# Calculated minimum optical phonon frequency and shear modulus of crystals of space group P-6m2

Here we collect 14 crystals of space group P-6m2 together with their minimum optical phonon frequency and shear modulus. Every value was calculated with PBEsol, using Quantum ESPRESSO 7.5.

```json
[
  {"crystal": "Al3Rh", "min. optical phonon at Γ (cm⁻¹)": 104, "shear modulus (GPa)": 32.9},
  {"crystal": "TiNbC2", "min. optical phonon at Γ (cm⁻¹)": 285, "shear modulus (GPa)": 80.8},
  {"crystal": "Ta2NbN3", "min. optical phonon at Γ (cm⁻¹)": 131, "shear modulus (GPa)": 248.1},
  {"crystal": "Ba3Te2Se", "min. optical phonon at Γ (cm⁻¹)": 43, "shear modulus (GPa)": 17.1},
  {"crystal": "W2MoN3", "min. optical phonon at Γ (cm⁻¹)": 85, "shear modulus (GPa)": 171.0},
  {"crystal": "SiSn", "min. optical phonon at Γ (cm⁻¹)": 42, "shear modulus (GPa)": 37.2},
  {"crystal": "KSr2AsCl2", "min. optical phonon at Γ (cm⁻¹)": 44, "shear modulus (GPa)": 13.2},
  {"crystal": "CaScGeH", "min. optical phonon at Γ (cm⁻¹)": 89, "shear modulus (GPa)": 26.4},
  {"crystal": "VWN2", "min. optical phonon at Γ (cm⁻¹)": 213, "shear modulus (GPa)": 243.3},
  {"crystal": "Ca3Te2Se", "min. optical phonon at Γ (cm⁻¹)": 60, "shear modulus (GPa)": 25.0},
  {"crystal": "Ta2WCN2", "min. optical phonon at Γ (cm⁻¹)": 121, "shear modulus (GPa)": 217.8},
  {"crystal": "CaScSiH", "min. optical phonon at Γ (cm⁻¹)": 115, "shear modulus (GPa)": 26.4},
  {"crystal": "TiTa2CN2", "min. optical phonon at Γ (cm⁻¹)": 109, "shear modulus (GPa)": 183.7},
  {"crystal": "Sr3Te2Se", "min. optical phonon at Γ (cm⁻¹)": 52, "shear modulus (GPa)": 21.5}
]
```

The shear modulus ranges from 13.2 GPa for KSr2AsCl2 up to 248.1 GPa for Ta2NbN3. There is a tendency for the minimum optical phonon frequency and the shear modulus to rise together: crystals with a higher minimum optical phonon frequency usually have a higher shear modulus. Ca3Te2Se and SiSn go against this. Although Ca3Te2Se has the higher minimum optical phonon frequency of the two (60 cm⁻¹ and 42 cm⁻¹), its shear modulus of 25.0 GPa is lower than the 37.2 GPa of SiSn. Of the crystals in the table, 5 contain nitrogen. Their mean shear modulus is 212.8 GPa, while that of the others is 31.2 GPa. A clear trend appears in Ca3Te2Se 25.0 GPa, Sr3Te2Se 21.5 GPa, Ba3Te2Se 17.1 GPa: as one element moves down its group, the shear modulus goes down at each step.